### Results for crystals that contain magnesium: minimum direct gaps

The table below lists the minimum direct gaps of 10 crystals that contain magnesium, as they were calculated with revPBE in Quantum ESPRESSO. Before these calculations, the structures had been relaxed with a different method, PBEsol. The mean atomic mass was not a result of the calculations. It followed directly from the formula.

\begin{tabular}{lrrr}
\hline
crystal & structure & mean atomic mass (u) & minimum direct gap (eV) \\
\hline
MgCd4Te3Se2 & I-4m2 & 101.47 & 0.920 \\
Mg3TeSe2 & P3m1 & 59.74 & 1.855 \\
MgCdSeS & P3m1 & 61.94 & 1.876 \\
CaMgTe2 & P3m1 & 79.90 & 2.512 \\
Mg6TeSeS4 & P3 & 40.05 & 2.900 \\
MgSnO3 & R-3 & 38.20 & 3.093 \\
Mg3ZnO4 & Pm-3m & 25.29 & 3.595 \\
MgTiO3 & R-3 & 24.03 & 3.702 \\
MgHf2CdO6 & R3 & 58.97 & 3.949 \\
MgO & rock salt & 20.15 & 4.912 \\
\hline
\end{tabular}

Among the crystals of the table, MgO had the largest minimum direct gap, at 4.912 eV, and MgCd4Te3Se2 the smallest, at 0.920 eV. Where the minimum direct gap was larger, the mean atomic mass was mostly lower.

This did not hold for CaMgTe2 and Mg3TeSe2. The minimum direct gap of CaMgTe2 was larger (2.512 eV against 1.855 eV), while its mean atomic mass was higher (79.90 u against 59.74 u). Crystals that contain oxygen, of which there were 5, had a mean minimum direct gap of 3.850 eV, compared with 2.013 eV for all others.